## Crystals of space group P3m1, elastic constant C11 and elastic constant C33

The table holds the elastic constant C11 and elastic constant C33 of 6 crystals of space group P3m1. All values are my own calculations with PET-OMat-S, run in UPET.

| crystal | C11 (GPa) | C33 (GPa) |
|---|---|---|
| Mg8Te3SeS4 | 66 | 64.8 |
| Si2Pb | 89 | 102.9 |
| ZnCoO2 | 183 | 197.2 |
| TiTaMo | 232 | 236.0 |
| ZrW3N4 | 269 | 485.5 |
| NiPtSi | 287 | 164.0 |

The highest elastic constant C33 here belongs to ZrW3N4, at 485.5 GPa. At the other end is Mg8Te3SeS4, with 64.8 GPa. I see the elastic constant C33 and the elastic constant C11 rising together in most cases: a crystal with a higher elastic constant C33 usually has a higher elastic constant C11. TiTaMo does not fit this: its elastic constant C33 is higher than that of NiPtSi (236.0 GPa against 164.0 GPa), yet its elastic constant C11 is lower (232 GPa against 287 GPa).